This memo collects calculated formation energy, Debye temperature and elastic constant C12 for 8 crystals that contain tantalum. The calculations were run with PET-OMAD-S in UPET.

```
crystal,structure,formation energy (eV/atom),elastic Debye temperature (K),C12 (GPa)
TiTaNb2C2,P3m1,-0.6164,397.8,97
TaWGe,P3m1,0.2566,265.4,102
HfTa3B8,P6/mmm,-0.8136,623.2,102
ScTaC2,R-3m,-0.7638,630.1,106
TaW7,Pm-3,0.1107,334.8,169
Ta3VN4,P-6m2,-1.3351,601.7,174
ZrTaN2,P-6,-1.5088,551.2,176
TaNbIr6,P-6m2,-0.6593,396.3,222
```

The highest formation energy in the table belongs to TaWGe (0.2566 eV/atom), and the lowest belongs to ZrTaN2 (-1.5088 eV/atom). In most cases, a higher formation energy goes together with a lower Debye temperature. One exception: ScTaC2 has a higher formation energy than ZrTaN2 (-0.7638 eV/atom against -1.5088 eV/atom), while the Debye temperature of ScTaC2 is higher (630.1 K against 551.2 K).